# Calculated formation energy, transverse speed of sound, lattice parameter c and Young's modulus for crystals of space group I4mm that contain phosphorus

The table lists the formation energy, transverse speed of sound, lattice parameter c and Young's modulus of 6 crystals of space group I4mm that contain phosphorus, calculated with PET-OMat-S in UPET.

| crystal | formation energy (eV/atom) | transverse speed of sound (km/s) | c (Å) | Young's modulus (GPa) |
|---|---|---|---|---|
| SrAg2BiP | −0.34 | 1.51 | 13.206 | 44.59 |
| Ta2V2Si4As3P | −0.47 | 3.80 | 15.339 | 267.65 |
| Nb2V2Si4As3P | −0.51 | 4.20 | 15.388 | 257.78 |
| Ti2V2Si4As3P | −0.53 | 4.28 | 15.292 | 234.42 |
| BaFe2AsP | −0.67 | 2.68 | 12.672 | 111.89 |
| CaFe2AsP | −0.69 | 3.34 | 10.263 | 147.52 |

In general, where the Young's modulus is higher, the transverse speed of sound is higher too. The trend fails for Ta2V2Si4As3P against Ti2V2Si4As3P: Ta2V2Si4As3P leads in Young's modulus (267.65 GPa against 234.42 GPa), but its transverse speed of sound is lower (3.80 km/s against 4.28 km/s).